The following data cover 8 crystals of space group I4_1md. For each crystal they give the transverse speed of sound and elastic constant C44, calculated with r2SCAN in VASP.

| crystal | transverse speed of sound (km/s) | C44 (GPa) |
|---|---|---|
| Ga2TeSe2 | 1.9 | 20 |
| Ga2TeS2 | 2.3 | 24 |
| TaAs | 2.9 | 97 |
| NbS | 3.9 | 101 |
| TiS | 4.9 | 102 |
| TaS | 3.0 | 104 |
| VS | 4.8 | 108 |
| NbN | 5.5 | 222 |

- Of the crystals listed, NbN has the highest transverse speed of sound, at 5.5 km/s. The lowest transverse speed of sound belongs to Ga2TeSe2, at 1.9 km/s.
- Where the transverse speed of sound is higher, the elastic constant C44 is usually higher as well.
- A counterexample is found in NbS and TaS. With 3.9 km/s against 3.0 km/s, NbS has the higher transverse speed of sound. With 101 GPa against 104 GPa, its elastic constant C44 is still lower than that of TaS.
- Moving one element down its group gives the series VS 4.8 km/s, NbS 3.9 km/s, TaS 3.0 km/s. The transverse speed of sound goes down with each step.